Calculated values of entropy at 298 K, Grüneisen parameter and transverse speed of sound are reported here for 20 crystals of space group P4/mmm. All calculations used PBEsol as implemented in VASP.

<table>
<tr><th>crystal</th><th>entropy at 298 K (J/(K·mol of atoms))</th><th>Grüneisen parameter at 300 K</th><th>transverse speed of sound (km/s)</th></tr>
<tr><td>TiGaN2</td><td>18.8</td><td>2.0</td><td>4.70</td></tr>
<tr><td>Al2NiRu</td><td>24.6</td><td>1.8</td><td>3.92</td></tr>
<tr><td>WMoSi4</td><td>20.6</td><td>1.7</td><td>4.88</td></tr>
<tr><td>Ti2BeRu</td><td>23.4</td><td>1.5</td><td>3.71</td></tr>
<tr><td>AgPt</td><td>40.9</td><td>2.6</td><td>1.76</td></tr>
<tr><td>RbKCl2</td><td>45.0</td><td>1.6</td><td>1.92</td></tr>
<tr><td>Li4SeS</td><td>22.4</td><td>1.2</td><td>3.56</td></tr>
<tr><td>La2AsP</td><td>36.0</td><td>1.5</td><td>2.76</td></tr>
<tr><td>NbAlCo2</td><td>26.9</td><td>1.8</td><td>3.55</td></tr>
<tr><td>Al2CoOs</td><td>25.1</td><td>1.8</td><td>3.47</td></tr>
<tr><td>TaNbNi2</td><td>34.3</td><td>2.0</td><td>2.14</td></tr>
<tr><td>TaCo2Ru</td><td>30.5</td><td>2.0</td><td>3.25</td></tr>
<tr><td>RbKF2</td><td>37.5</td><td>1.7</td><td>2.21</td></tr>
<tr><td>ScInN2</td><td>20.6</td><td>2.0</td><td>4.30</td></tr>
<tr><td>Al2NiOs</td><td>25.4</td><td>1.8</td><td>3.49</td></tr>
<tr><td>CaCdF4</td><td>25.4</td><td>1.9</td><td>2.74</td></tr>
<tr><td>AlPt5P</td><td>36.2</td><td>2.7</td><td>2.27</td></tr>
<tr><td>CoNiSi4</td><td>19.6</td><td>1.7</td><td>4.06</td></tr>
<tr><td>Ti2AlRu</td><td>28.2</td><td>1.9</td><td>2.94</td></tr>
<tr><td>ScAlRh2</td><td>27.6</td><td>1.8</td><td>3.27</td></tr>
</table>

The data show a tendency for transverse speed of sound to decrease as entropy at 298 K increases: entries with a higher entropy at 298 K mostly have a lower transverse speed of sound. The tendency does not hold for TaCo2Ru compared with CaCdF4. With entropy at 298 K values of 30.5 J/(K·mol of atoms) and 25.4 J/(K·mol of atoms), their transverse speeds of sound are 3.25 km/s and 2.74 km/s, so the transverse speed of sound of TaCo2Ru is higher. The transverse speed of sound ranges from 1.76 km/s for AgPt to 4.88 km/s for WMoSi4.